### Results for crystals of space group P4/mmm: volume per atom, elastic constant C11, elastic constant C44 and Debye temperature

For 11 crystals of space group P4/mmm, the volume per atom, elastic constant C11, elastic constant C44 and Debye temperature were calculated with PET-OMat-S, using UPET 0.3.1, and are collected in the table.

```
crystal,volume per atom (Å³),C11 (GPa),C44 (GPa),elastic Debye temperature (K)
TiTa2Mo3,16.53,293.97,12,209.8
Ag2PtIr,16.29,273.97,46,216.8
Al6CoAg4Pt,15.54,129.37,18,221.2
In2Rh,21.77,146.33,30,242.1
Ga2PtRu,14.47,256.07,54,301.2
CoCu2Ag,13.13,216.07,65,313.8
MgNbPt2,16.17,290.31,109,335.0
Mn2Ni5Pt,11.93,242.42,130,429.8
Fe6CoNi,11.53,290.95,112,451.4
Co5NiRu2,11.59,343.42,163,481.6
TiVN2,9.22,483.24,130,825.6
```

In general, the volume per atom is smaller where the Debye temperature is higher. One exception is given by In2Rh and Ag2PtIr, with values of Debye temperature of 242.1 K and 216.8 K and values of volume per atom of 21.77 Å³ and 16.29 Å³. Here the crystal with the higher Debye temperature, In2Rh, has the larger volume per atom. A second departure is seen between MgNbPt2 and Ga2PtRu. The Debye temperature is higher for MgNbPt2 (335.0 K) than for Ga2PtRu (301.2 K), whereas the volume per atom is larger for MgNbPt2 (16.17 Å³) than for Ga2PtRu (14.47 Å³). Averaged over the 3 crystals that contain nickel, the volume per atom is 11.68 Å³. The remaining crystals average 15.39 Å³.